Densities of states near the Fermi level across crystals of four elements, computed values

For 11 crystals of four elements we computed the densities of states near the Fermi level with PBE in CP2K 2026.2, and the results are collected in the table. We did not relax the structures with the same method. They had been relaxed with r2SCAN before these calculations. Unlike the other columns, the mean atomic mass needs no calculation. It follows from the formula.

```
crystal,structure,mean atomic mass (u),DOS within 0.2 eV of the Fermi level (states/eV per atom)
InCu3AuBi,P-6m2,118.57,0.305
Pd5IrSi2Ge,Amm2,94.79,0.371
Al3CuPd3Pt,P4mm,82.35,0.333
Ru2Mo2As3C,P3m1,78.85,0.946
Hf2TiMoSi4,Pmmm,76.64,0.599
HfNb3Mo2C3,P3m1,76.13,0.496
Zr2Ru3MoSi3,Amm2,73.98,0.577
ZrNbSiGe,Pmm2,71.21,0.508
Hf2Ti2NbC5,Imm2,60.57,0.218
ZrTiMo2Si4,Pmm2,55.42,0.629
Ti2WMoC4,C2/m,52.95,0.334
```

In this table the mean atomic mass and the density of states near the Fermi level show no clear relation to each other. The 6 crystals that contain molybdenum have a mean density of states near the Fermi level of 0.597 states/eV per atom, the others one of 0.347 states/eV per atom.